## Mean nearest-neighbour distance and density of crystals that contain arsenic

Listed here are 8 crystals that contain arsenic, each with its mean nearest-neighbour distance and density as calculated in VASP 6.6.1 at the PBEsol level.

| crystal | structure | mean nearest-neighbour distance (Å) | density (g/cm³) |
|---|---|---|---|
| AgBi3As2Te2 | P-4m2 | 2.82 | 6.72 |
| Al2GaIn3Sb3As3 | Pmm2 | 2.58 | 5.14 |
| La2BeAs2Te | P-6m2 | 2.57 | 4.76 |
| V2Al3As3 | R32 | 2.54 | 5.53 |
| In7BAs8 | Pmm2 | 2.49 | 5.61 |
| FeNiAs | P-62m | 2.31 | 8.80 |
| AlGaIn2B2As6 | Cm | 2.24 | 5.27 |
| Cu12As4S13 | I-43m | 2.23 | 4.84 |

Looking at the density, the values span from 4.76 g/cm³ for La2BeAs2Te to 8.80 g/cm³ for FeNiAs. The mean nearest-neighbour distance does not follow the density in any recognisable pattern across this set.